**Table of maximum zone-centre phonon frequency without LO shift and Fermi velocity for crystals of two elements**

The table below lists the maximum zone-centre phonon frequency without LO shift and Fermi velocity of 13 crystals of two elements, calculated with PBEsol in the unnamed plane-wave code.

```
crystal     structure  max. phonon at Γ, no LO shift (cm⁻¹)  mean Fermi velocity (×10⁵ m/s)
TaN         NiAs type                                674.11                           4.414
VC          rock salt                                571.22                           4.819
MnO          wurtzite                                415.30                           1.676
VS          NiAs type                                410.29                           3.792
ZrS         NiAs type                                342.15                           3.831
Li3Y            Fm-3m                                321.73                           2.753
AlNi           P4/mmm                                303.50                           7.073
WMo3             Immm                                268.02                           7.047
PdRu3      Cu3Au type                                217.54                           5.203
InCu3      Cu3Au type                                212.85                          11.268
TaW              Cmmm                                199.46                           6.618
Al2Sn    antifluorite                                186.12                           7.998
Hg3Sn            C2/m                                133.46                          10.630
```

Crystals with a higher maximum zone-centre phonon frequency without LO shift mostly have a lower Fermi velocity. Not every pair follows the pattern. For VC and Li3Y, the maximum zone-centre phonon frequencies without LO shift are 571.22 cm⁻¹ and 321.73 cm⁻¹, so VC has the higher maximum zone-centre phonon frequency without LO shift, yet the Fermi velocities are 4.819 ×10⁵ m/s and 2.753 ×10⁵ m/s, and the Fermi velocity of VC is the higher one. The tendency is broken again by TaN and MnO. With 674.11 cm⁻¹, the maximum zone-centre phonon frequency without LO shift of TaN is higher than the 415.30 cm⁻¹ of MnO, whereas its Fermi velocity is higher, at 4.414 ×10⁵ m/s compared with 1.676 ×10⁵ m/s. The maximum zone-centre phonon frequency without LO shift is highest for TaN and lowest for Hg3Sn, with values of 674.11 cm⁻¹ and 133.46 cm⁻¹.